For 12 crystals that contain potassium I computed the transverse speed of sound, Poisson's ratio and mean nearest-neighbour distance with PET-OMat-S. The calculations were carried out in UPET 0.3.1, and the table summarizes the results.

| crystal | structure | transverse speed of sound (km/s) | Poisson's ratio | mean nearest-neighbour distance (Å) |
|---|---|---|---|---|
| K2Li8NbVO10 | P1 | 3.8 | 0.2375 | 1.9804 |
| Rb2KAlF6 | Fm-3m | 2.4 | 0.2877 | 2.1743 |
| Rb2KScF6 | Fm-3m | 2.1 | 0.3080 | 2.3312 |
| K3Cd2Cl7 | I4/mmm | 1.8 | 0.3251 | 2.7796 |
| KNaLi2Se2 | P4mm | 2.2 | 0.2565 | 2.8133 |
| K2NaAlAsP | Ima2 | 2.5 | 0.2192 | 2.8325 |
| KNa2Cl3 | Immm | 2.3 | 0.2633 | 2.8674 |
| K2CuPbBr6 | Fm-3m | 1.2 | 0.3953 | 2.8870 |
| KSnAs | P6_3mc | 1.9 | 0.2448 | 2.9526 |
| K4SnP2 | R-3m | 1.9 | 0.2587 | 3.0335 |
| K2AgBi | Cmcm | 1.4 | 0.2590 | 3.2435 |
| KNa2Bi | Heusler | 1.6 | 0.2503 | 3.4553 |

At 3.8 km/s, the transverse speed of sound of K2Li8NbVO10 is the highest in the table. The lowest transverse speed of sound, 1.2 km/s, belongs to K2CuPbBr6. The mean nearest-neighbour distance and the transverse speed of sound broadly run against each other in this table. A larger mean nearest-neighbour distance usually comes with a lower transverse speed of sound. An exception is K2NaAlAsP: its mean nearest-neighbour distance of 2.8325 Å is larger than that of Rb2KScF6 (2.3312 Å), but its transverse speed of sound is higher, 2.5 km/s compared with 2.1 km/s. Although the mean nearest-neighbour distance is almost equal for K2NaAlAsP (2.8325 Å) and K2CuPbBr6 (2.8870 Å), the transverse speed of sound is 2.5 km/s for the former and 1.2 km/s for the latter.

The calculations do not indicate which of these crystals can be synthesized, and some of them are purely hypothetical.